This table covers 15 crystals of space group Ama2. The columns give maximum atomic spin moments, calculated with r2SCAN in VASP. The structures used here come from a relaxation with PBE+U. That step came first. The mean atomic mass is not a calculated result. It follows from the formula.

| crystal | max. spin moment of an atom (μB) | mean atomic mass (u) |
|---|---|---|
| KMnTlO2 | 4.3 | 66.1 |
| Tl2Co2Si2O7 | 2.6 | 53.4 |
| CrNi2BiO6 | 1.6 | 47.4 |
| VGe2PbO7 | 1.1 | 46.9 |
| Mn2Ag2Ge2O7 | 4.5 | 44.8 |
| BaMnSe2O7 | 3.9 | 42.0 |
| CrIn2Fe3O9 | 4.0 | 39.5 |
| Mn2Ag2Si2O7 | 4.5 | 38.0 |
| CaVGe2O7 | 1.1 | 31.7 |
| Li2Co2Ge2O7 | 2.6 | 29.9 |
| Li2Ni2Ge2O7 | 1.7 | 29.9 |
| VMnO2F2 | 4.5 | 29.3 |
| Li2Mn2Ge2O7 | 4.5 | 29.3 |
| V3NiO4F4 | 1.8 | 29.3 |
| V3FeO4F4 | 4.1 | 29.1 |

Compare V3NiO4F4 and V3FeO4F4. The mean atomic mass is 29.3 u and 29.1 u, nearly equal. The maximum atomic spin moment is 1.8 μB and 4.1 μB, clearly different. Sorting by mean atomic mass gives no clear order in the maximum atomic spin moment. Split the table by whether the crystals contain manganese. The 6 that do have a mean maximum atomic spin moment of 4.4 μB. The others have a mean of 2.3 μB.